Results for crystals that contain indium: minimum direct gaps

Below are 13 crystals that contain indium. Their minimum direct gaps come from HSE06 calculations run in VASP. Before these calculations, the structures had been relaxed with PBEsol. The mean atomic mass needs no calculation of the crystal. It is fixed by the chemical formula.

| crystal | structure | minimum direct gap (eV) | mean atomic mass (u) |
|---|---|---|---|
| InTlTe2 | I4/mcm | 0.9 | 144 |
| In4Sb3P | P-43m | 0.4 | 107 |
| Ga4InSb5 | I-4m2 | 0.7 | 100 |
| AlInSbP | Pmm2 | 0.9 | 74 |
| InP | zinc blende | 1.5 | 73 |
| InCuSeS | Cc | 1.0 | 72 |
| Al3In2As4P | Imm2 | 1.9 | 64 |
| InCuW2O8 | C2/c | 1.5 | 56 |
| AlGa2In2P5 | Imm2 | 2.2 | 55 |
| MgTiIn2N4 | P-6m2 | 1.5 | 45 |
| Ga3InO6 | Cm | 3.6 | 42 |
| ScAl2InN4 | P2/m | 3.2 | 34 |
| VInSi2O8 | I-4m2 | 2.6 | 29 |

The minimum direct gap is largest for Ga3InO6 (3.6 eV) and smallest for In4Sb3P (0.4 eV). In most cases a crystal whose mean atomic mass is higher than another's has a minimum direct gap that is smaller.

Compare Al3In2As4P and MgTiIn2N4: the mean atomic mass is 64 u for Al3In2As4P and 45 u for MgTiIn2N4, while the minimum direct gap is 1.9 eV and 1.5 eV. So here the higher mean atomic mass goes with the larger minimum direct gap. The tendency also breaks for Ga3InO6 and VInSi2O8. The mean atomic mass is higher for Ga3InO6 (42 u) than for VInSi2O8 (29 u), yet the minimum direct gap is larger for Ga3InO6 (3.6 eV) than for VInSi2O8 (2.6 eV). The 3 crystals that contain antimony have a mean minimum direct gap of 0.7 eV, the others one of 2.0 eV.

A calculation of this type cannot show that a crystal can be made. Several of the crystals here are so far only on paper.